For 7 crystals that contain lanthanum, the table gives the density of states near the Fermi level, volume per atom and formation energy. These are calculated values, obtained with PW91 in Quantum ESPRESSO 7.5.

```
crystal   structure  DOS within 0.2 eV of the Fermi level (states/eV per atom)  volume per atom (Å³)  formation energy (eV/atom)
LaIrSi3        I4mm                                                        0.3                 18.34                       -0.83
LaRhSi3        I4mm                                                        0.4                 18.22                       -0.82
LaIn3    Cu3Au type                                                        0.5                 27.58                       -0.49
LaGa2        P6/mmm                                                        0.5                 24.07                       -0.70
LaPd2        P6/mmm                                                        0.6                 22.91                       -0.75
LaCu2        P6/mmm                                                        0.6                 20.82                       -0.24
LaRu2        P6/mmm                                                        1.2                 22.86                        0.00
```

There is a general tendency for a higher formation energy to go with a higher density of states near the Fermi level. Do not expect it to hold for every pair. A case that breaks the pattern is LaIn3. Its formation energy of -0.49 eV/atom is higher than the -0.75 eV/atom of LaPd2, and yet its density of states near the Fermi level, at 0.5 states/eV per atom, is lower than the 0.6 states/eV per atom of LaPd2. At 0.00 eV/atom, LaRu2 tops the table in formation energy, while LaIrSi3 sits at the bottom with -0.83 eV/atom.

PW91 usually gives volumes slightly larger than measured, and so densities slightly too low.